# Point defects in crystals that contain sulfur: change in volume per atom and distance to the site's neighbours

Calculated change in volume per atom and distance to the site's neighbours of 14 point defects in crystals that contain sulfur are given below. Method: PET-MAD-S 1.6. Program: UPET.

```
crystal      crystal structure                                                             defect  change in volume (%)  mean distance to neighbours (Å)
ZrWCS                    P-6m2                                          O-doped, cell of 32 atoms                 −2.38                            2.560
NaYS2                     R-3m                                         Cd-doped, cell of 28 atoms                 −2.20                            2.806
Ga2HgS4                    I-4                      25% Si, +1% biaxial strain in the (001) plane                 −0.68                            2.158
PdS                  NiAs type  P-doped, +2% biaxial strain in the (0001) plane, cell of 36 atoms                  0.05                            2.386
Ba3SrS4                  Pm-3m                                         Mg-doped, cell of 32 atoms                  0.31                            3.116
Zn3Hg3Se2S4               P3m1                                         Cl-doped, cell of 36 atoms                  0.58                            2.885
LaCuSO                  P4/nmm                                                           12.5% As                  0.65                            2.412
Cu2SeS                    P3m1                                                           16.7% Sb                  0.66                            2.594
Pb8Te4Se3S                C2/m                                                             25% Bi                  0.71                            3.200
MgCu5S6                     Cm                                                           6.67% Al                  0.89                            2.270
ZrSO                    P4/nmm                                         Lu-doped, cell of 24 atoms                  1.02                            2.262
ReTeS                    F-43m                                                             25% As                  1.13                            2.474
Pb2SeS                  P4/mmm                                         Br-doped, cell of 32 atoms                  2.46                            3.263
Cu2ZnSnS4                  I-4                                                           12.5% Cl                  3.03                            2.630
```

The data show no clear dependence of distance to the site's neighbours on change in volume per atom.